**Point defects in crystals that contain selenium and their distance to the site's neighbours and maximum gap near the Fermi level**

We calculated the distance to the site's neighbours and maximum gap near the Fermi level of 12 point defects in crystals that contain selenium. The method was rev-vdW-DF2. The calculations ran in CP2K.

| crystal | crystal structure | defect | mean distance to neighbours (Å) | max. gap near the Fermi level (eV) |
|---|---|---|---|---|
| Ga2CdSe4 | I-4 | 10% Si, −0.5% biaxial strain in the (001) plane | 2.34 | 1.19 |
| Pb5Se4S | Immm | 12.5% P | 2.98 | 0.23 |
| Se | P3_121 | S-doped, cell of 27 atoms | 2.30 | 0.58 |
| Cd5HgSe5S | R3 | Li-doped, cell of 24 atoms | 2.53 | 0.46 |
| Pb3TeSeS | P3m1 | P-doped, cell of 24 atoms | 3.03 | 0.33 |
| SnPbTeSe | R3m | 14.3% Cl | 3.24 | 0.39 |
| Pb3SeS2 | I4/mmm | P-doped, cell of 30 atoms | 2.95 | 0.43 |
| Mo4Se7S | R3m | I-doped, cell of 24 atoms | 2.84 | 0.56 |
| W4SeS7 | Pm | 14.3% P | 2.43 | 0.54 |
| ZrSnSe4 | P-3m1 | 11.1% In | 2.81 | 0.26 |
| SiSe2 | Ibam | 6.25% Sn | 2.57 | 1.20 |
| InSe | R3m | Lu-doped, cell of 28 atoms | 2.76 | 0.35 |

Crystals with a larger distance to the site's neighbours mostly have a smaller maximum gap near the Fermi level. Not every pair follows the trend. For SnPbTeSe with 14.3% Cl, the distance to the site's neighbours is 3.24 Å and the maximum gap near the Fermi level is 0.39 eV. For ZrSnSe4 with 11.1% In, they are 2.81 Å and 0.26 eV. So SnPbTeSe with 14.3% Cl has the larger distance to the site's neighbours but the larger maximum gap near the Fermi level. Compare P-doped Pb3SeS2 with Lu-doped InSe. The distance to the site's neighbours is 2.95 Å for P-doped Pb3SeS2 and 2.76 Å for Lu-doped InSe. P-doped Pb3SeS2 thus has the larger distance to the site's neighbours. Its maximum gap near the Fermi level is nevertheless larger, with 0.43 eV versus 0.35 eV. This is another exception. The largest maximum gap near the Fermi level in the table belongs to SiSe2 with 6.25% Sn, at 1.20 eV. The smallest belongs to Pb5Se4S with 12.5% P, at 0.23 eV.